I ran 11 crystals that contain indium through VASP 6.6.1 at the PBE+U level. The table gives their volume per atom and band gap on the k-point mesh. Zero stands for any gap under 0.1 eV. The mean atomic mass column comes straight from the formula, not from the calculations.

```
crystal               mean atomic mass (u)  volume per atom (Å³)  gap on the k-point mesh (eV)
KCrIn2F10 (Pmma)                     36.48                  14.6                          3.33
Eu2In16Pt3Rh4 (Cmmm)                125.52                  22.6                          0.00
RbIn2FeF10 (Pmma)                    40.07                  15.1                          3.70
Gd3InO6 (R-3)                        68.26                  15.5                          3.27
Mn2InAsO6 (Cmcm)                     39.56                  15.2                          0.22
GdIn6Ni3 (Pmmn)                     102.22                  20.1                          0.00
Gd2InPd2 (P4/mbm)                   128.43                  23.1                          0.00
V3In3Ni2O14 (P31m)                   38.12                  14.7                          0.32
Eu2In8Ni (P4/mmm)                   116.47                  25.2                          0.00
CrIn2O5 (Cmcm)                       45.20                  13.5                          0.84
MnIn3Ni2O9 (Cmcm)                    44.05                  12.0                          0.52
```

There is a rough trend. A larger volume per atom mostly comes with a higher mean atomic mass. Mn2InAsO6 and CrIn2O5 go against this. Mn2InAsO6 has the larger volume per atom of the two (15.2 Å³ against 13.5 Å³), but its mean atomic mass is lower: 39.56 u against 45.20 u. Another case is V3In3Ni2O14 against MnIn3Ni2O9. With 14.7 Å³ against 12.0 Å³, V3In3Ni2O14 has the larger volume per atom. Even so, its mean atomic mass is lower: 38.12 u for V3In3Ni2O14 and 44.05 u for MnIn3Ni2O9. The largest volume per atom in the table belongs to Eu2In8Ni (25.2 Å³). The smallest belongs to MnIn3Ni2O9 (12.0 Å³).